The following table covers 13 films with (001) faces. The ionisation energy and minimum direct gap given there were calculated in GPAW 26.7.0 with HSE06@PBE. The structures were not relaxed in these calculations but had been relaxed with r2SCAN before.

| crystal | crystal structure | film | ionisation energy (eV) | minimum direct gap (eV) |
|---|---|---|---|---|
| Ag4WO4(001) | I4/mmm | 4.8 Å | 6.393 | 2.93 |
| SnS2(001) | Fd-3m | 5.3 Å | 6.628 | 2.23 |
| YNbO4(001) | P2/c | 10.5 Å | 8.382 | 5.62 |
| NaBiF6(001) | Fm-3m | 8.6 Å | 11.915 | 5.41 |
| PbSe(001) | rock salt | 9.2 Å | 4.778 | 1.24 |
| NaSbO2(001) | C2/c | 8.7 Å | 5.326 | 3.04 |
| NaCl(001) | rock salt | 11.2 Å | 7.728 | 6.38 |
| KHgSe(001) | C2/m | 14.5 Å | 3.658 | 1.55 |
| NaReO4(001) | I4_1/a | 5.8 Å | 9.212 | 5.41 |
| ZnWO4(001) | P2/c | 12.3 Å | 8.960 | 4.83 |
| BaMoS4(001) | I4_1/a | 8.1 Å | 6.370 | 2.40 |
| SiGeO4(001) | P-42_1m | 11.2 Å | 7.740 | 2.93 |
| Al2O3(001) | C2/m | 10.9 Å | 7.887 | 4.70 |

The minimum direct gap is largest for NaCl(001) and smallest for PbSe(001), at 6.38 eV and 1.24 eV. There is a general tendency for the minimum direct gap to be larger where the ionisation energy is higher. This does not hold for ZnWO4(001) and NaCl(001). The ionisation energy of ZnWO4(001) is higher, at 8.960 eV against 7.728 eV, but its minimum direct gap is smaller, at 4.83 eV against 6.38 eV. Averaged over the 4 crystals that contain sodium, the minimum direct gap is 5.06 eV. For the remaining crystals it is 3.16 eV. NaCl(001) and SiGeO4(001) have nearly the same ionisation energy (7.728 eV and 7.740 eV) but clearly different values of minimum direct gap (6.38 eV and 2.93 eV).